Outward shift of the neighbours, gap between filled and empty levels and maximum shift of a host atom for indium vacancies in crystals that contain nitrogen

The following outward shift of the neighbours, gap between filled and empty levels and maximum shift of a host atom of 12 indium vacancies in crystals that contain nitrogen come from calculations I ran in the unnamed code with r2SCAN.

| crystal | crystal structure | defect | mean outward shift of neighbours (Å) | gap between filled and empty levels (eV) | max. shift of a host atom (Å) |
|---|---|---|---|---|---|
| In5As2P2N | R3m | In vacancy (site 5 of 5), cell of 29 atoms | -0.275 | 0.000 | 0.404 |
| InN | rock salt | In vacancy, cell of 31 atoms | 0.156 | 0.000 | 0.156 |
| Al2GaInN4 | P-42m | In vacancy, cell of 31 atoms | 0.038 | 0.683 | 0.048 |
| AlGaIn2N4 | P3m1 | In vacancy (site 1 of 2), cell of 31 atoms | 0.117 | 0.512 | 0.203 |
| AlGa3In2N6 | P3m1 | In vacancy (site 1 of 2), cell of 35 atoms | 0.044 | 0.199 | 0.178 |
| AlIn3N4 | P3m1 | In vacancy (site 3 of 3), cell of 31 atoms | 0.172 | 0.417 | 0.302 |
| Sc3InN4 | R-3m | In vacancy, cell of 31 atoms | 0.106 | 0.000 | 0.110 |
| AlGaInN3 | Cm | In vacancy (site 1 of 2), cell of 23 atoms | 0.096 | 0.552 | 0.160 |
| InAlN2 | R3m | In vacancy, cell of 27 atoms | 0.035 | 0.825 | 0.196 |
| GaInN2 | P-4m2 | In vacancy, −0.5% biaxial strain in the (001) plane, cell of 31 atoms | 0.118 | 0.206 | 0.144 |
| ScAlInN3 | P-3m1 | In vacancy (site 2 of 2), cell of 47 atoms | 0.103 | 0.000 | 0.140 |
| GaIn3N4 | P-43m | In vacancy, cell of 31 atoms | 0.183 | 0.162 | 0.189 |

Mean gap between filled and empty levels: 0.455 eV for the 7 crystals that contain aluminium, 0.074 eV for the rest. For these crystals, outward shift of the neighbours and gap between filled and empty levels appear unrelated.